## Minimum optical phonon frequency and bulk modulus for crystals of space group P-6m2

Listed: minimum optical phonon frequency and bulk modulus of 6 crystals of space group P-6m2. All values were calculated with SevenNet-l3i5 in SevenNet 0.13.0.

```json
[
  {"crystal": "Sr2Sc2As2C", "min. optical phonon at Γ (cm⁻¹)": 53, "bulk modulus (GPa)": 62.0},
  {"crystal": "MgCuO2", "min. optical phonon at Γ (cm⁻¹)": 190, "bulk modulus (GPa)": 124.7},
  {"crystal": "TiCo6Mo", "min. optical phonon at Γ (cm⁻¹)": 79, "bulk modulus (GPa)": 211.7},
  {"crystal": "NbVC2", "min. optical phonon at Γ (cm⁻¹)": 172, "bulk modulus (GPa)": 244.5},
  {"crystal": "HfMo2N3", "min. optical phonon at Γ (cm⁻¹)": 47, "bulk modulus (GPa)": 295.6},
  {"crystal": "TaNb2CN2", "min. optical phonon at Γ (cm⁻¹)": 107, "bulk modulus (GPa)": 326.2}
]
```

The bulk modulus ranges from 62.0 GPa for Sr2Sc2As2C to 326.2 GPa for TaNb2CN2. Sorting by the bulk modulus gives no clear ordering of the minimum optical phonon frequency.